This page collects calculated values of band gap, maximum zone-centre phonon frequency without LO shift and volume per atom for 7 crystals of space group I-42m. All calculations were carried out in VASP 6.6.1 with PBEsol.

```
crystal     band gap (eV)  max. phonon at Γ, no LO shift (cm⁻¹)  volume per atom (Å³)
CaLi2SiO4             5.3                                   869                 10.20
KLaHf2O6              4.1                                   809                 13.36
ZnGa2S4               2.0                                   361                 20.21
ZrHf2TiSe8            0.2                                   282                 22.86
Mg2InAgS4             1.6                                   344                 23.14
ZnAl2Se4              2.0                                   403                 23.42
In4SbP3               0.2                                   317                 27.46
```

In general, the volume per atom falls as the band gap rises, though not in every case. The trend does not hold for ZnAl2Se4 and ZrHf2TiSe8. Although the band gap of ZnAl2Se4 is larger (2.0 eV compared with 0.2 eV), its volume per atom of 23.42 Å³ is larger than the 22.86 Å³ of ZrHf2TiSe8. The volume per atom is largest for In4SbP3 and smallest for CaLi2SiO4, with values of 27.46 Å³ and 10.20 Å³ respectively.

Calculations of this kind do not show whether all of these crystals can be made, and some of them exist only on paper.